Using PET-OMat-S in UPET 0.3.1, we calculated the formation energy, density and mean nearest-neighbour distance of 16 crystals that contain copper, and the results are listed below.

```
crystal           structure  formation energy (eV/atom)  density (g/cm³)  mean nearest-neighbour distance (Å)
NiCuRuMo              F-43m                      0.1585           10.021                               2.5803
NiCuRu                 Fmm2                      0.2911            9.863                               2.4842
Ni8Cu2Ag2SnSb3       I4/mmm                     -0.0496            9.531                               2.5939
Co7Cu3                 Amm2                      0.0921            9.010                               2.4731
InCuAg                P-6m2                      0.0817            8.946                               2.6966
CoCu3                  Pmmm                      0.1253            8.946                               2.5026
GaInCo2Cu2            P-6m2                      0.1061            8.765                               2.4523
ZnCu2                I4/mmm                     -0.0573            8.483                               2.5685
Zn4Fe3Cu              Im-3m                      0.0816            8.055                               2.5453
Al3CuIr                P3m1                     -0.5869            7.193                               2.4897
Ti3Nb2Cu5              P3m1                      0.1405            7.141                               2.6587
Ga6CoCu               P-6m2                     -0.0141            6.996                               2.5417
Ti6NbCu4Mo             Pmmm                     -0.0632            6.594                               2.6810
MgCu2           cubic Laves                     -0.1413            5.828                               2.6226
InCuSeS                  C2                     -0.4085            5.093                               2.4179
CuSbS2                 Pnma                     -0.2526            4.881                               2.3480
```

Knowing the formation energy of a crystal in this set tells you little about its mean nearest-neighbour distance. The table spans mean nearest-neighbour distance values from 2.3480 Å for CuSbS2 up to 2.6966 Å for InCuAg.